**Minimum direct gaps of crystals of space group R3m that contain nitrogen: Calculated Values**

The table lists the minimum direct gaps of 14 crystals of space group R3m that contain nitrogen, calculated with LDA (VWN) in FLEUR. The crystal structures were relaxed beforehand with PBEsol. The mean atomic mass comes from the chemical formula, not from the calculations. Some of these crystals exist only on paper, and calculations of this kind do not show which can be made.

```
crystal    mean atomic mass (u)  minimum direct gap (eV)
In2BrN                     80.9                     0.55
ScGa2InN4                  44.4                     1.58
Y2GaInN4                   52.3                     1.14
Y2ScGaN4                   43.6                     1.29
ScGaIn2N4                  50.0                     1.32
GaBN2                      27.1                     3.40
InBN2                      38.4                     0.88
AlBPN                      20.7                     1.61
Y2ScInN4                   49.2                     1.41
HfSi2N4                    41.5                     2.33
Si2GeN4                    26.4                     2.50
ScInN2                     46.9                     1.37
ScAl2InN4                  33.7                     2.33
ScAl2GaN4                  28.1                     2.18
```

- Crystals with a larger minimum direct gap mostly have a lower mean atomic mass.
- Y2ScInN4 and InBN2 run against this tendency: Y2ScInN4 has the larger minimum direct gap (1.41 eV against 0.88 eV), yet its mean atomic mass is higher, 49.2 u against 38.4 u.
- At 3.40 eV, the minimum direct gap of GaBN2 is the largest in the set, and at 0.55 eV, that of In2BrN is the smallest.